For 6 crystals that contain boron, minimum direct gaps were calculated with HSE06 in Quantum ESPRESSO, and the table gives the results. The crystal structures were relaxed beforehand with rev-vdW-DF2. The mean atomic masses are fixed by the formulas and were not calculated.

| crystal | structure | mean atomic mass (u) | minimum direct gap (eV) |
|---|---|---|---|
| BN | wurtzite | 12.41 | 9.97 |
| BN | NiAs type | 12.41 | 6.46 |
| BN | Fmm2 | 12.41 | 5.89 |
| BN | P-6m2 | 12.41 | 5.81 |
| BN | P6_3/mmc | 12.41 | 4.81 |
| AlBN2 | Amm2 | 16.45 | 4.35 |

Crystals with a larger minimum direct gap mostly have a lower mean atomic mass. Minimum direct gap ranges from 4.35 eV for AlBN2 to 9.97 eV for BN (wurtzite).